**Crystals of space group Fm-3m that contain aluminium: maximum zone-centre phonon frequency without LO shift and band gap**

The table lists the maximum zone-centre phonon frequency without LO shift and band gap of 8 crystals of space group Fm-3m that contain aluminium, calculated with PBEsol in VASP. Unlike the other columns, the mean atomic mass is fixed by the chemical formula.

<table>
<tr><th>crystal</th><th>max. phonon at Γ, no LO shift (cm⁻¹)</th><th>band gap (eV)</th><th>mean atomic mass (u)</th></tr>
<tr><td>Cs2AlAgF6</td><td>524.10</td><td>3.4</td><td>51.5</td></tr>
<tr><td>Ca2AlSbO6</td><td>877.18</td><td>2.7</td><td>32.5</td></tr>
<tr><td>Na2LiAlH6</td><td>1647.37</td><td>2.5</td><td>8.6</td></tr>
<tr><td>Cs2LiAlH6</td><td>1339.10</td><td>2.1</td><td>30.6</td></tr>
<tr><td>YAl3</td><td>256.29</td><td>0.0</td><td>42.5</td></tr>
<tr><td>AlNi3</td><td>334.48</td><td>0.0</td><td>50.8</td></tr>
<tr><td>AlMo3</td><td>329.86</td><td>0.0</td><td>78.7</td></tr>
<tr><td>AlFe3</td><td>369.30</td><td>0.0</td><td>48.6</td></tr>
</table>

Crystals with a higher maximum zone-centre phonon frequency without LO shift mostly have a larger band gap as well. Compare Na2LiAlH6 with Cs2AlAgF6: the maximum zone-centre phonon frequency without LO shift is 1647.37 cm⁻¹ and 524.10 cm⁻¹, so Na2LiAlH6 has the higher maximum zone-centre phonon frequency without LO shift. The band gap of Na2LiAlH6 (2.5 eV) is nevertheless smaller than that of Cs2AlAgF6 (3.4 eV). Highest value of maximum zone-centre phonon frequency without LO shift: Na2LiAlH6, 1647.37 cm⁻¹. Lowest value: YAl3, 256.29 cm⁻¹.

Calculated with PBEsol, band gaps usually come out smaller than measured.